Results for crystals of space group Cmmm: density of states near the Fermi level, net spin moment per atom and degree of spin polarisation near the Fermi level

We calculated the density of states near the Fermi level, net spin moment per atom and degree of spin polarisation near the Fermi level of 8 crystals of space group Cmmm with WC, using SIESTA. The values are collected below. All calculations start from structures relaxed with PBE.

| crystal | DOS within 0.2 eV of the Fermi level (states/eV per atom) | net moment per atom (μB) | degree of spin polarisation (%) |
|---|---|---|---|
| TiCrO4 | 0.261 | 0.33 | 100.00 |
| VWO4 | 0.459 | 0.35 | 56.57 |
| TiTaO4 | 0.532 | 0.11 | 50.53 |
| TiRuO4 | 0.584 | 0.18 | 36.17 |
| NiCuF4 | 0.795 | 0.33 | 6.36 |
| Fe5Pt2Os | 1.247 | 1.54 | 4.33 |
| Fe5Pt2Ru | 1.345 | 1.73 | 9.07 |
| MnRu3 | 1.771 | 0.87 | 15.32 |

There is a general tendency for the density of states near the Fermi level to be lower in crystals where the degree of spin polarisation near the Fermi level is higher. MnRu3 and NiCuF4 break the pattern. MnRu3 has the higher degree of spin polarisation near the Fermi level, 15.32 % to 6.36 %, but its density of states near the Fermi level is higher, 1.771 states/eV per atom to 0.795 states/eV per atom. Averaged over the 4 crystals that contain oxygen, the degree of spin polarisation near the Fermi level is 60.82 %. For the rest it is 8.77 %.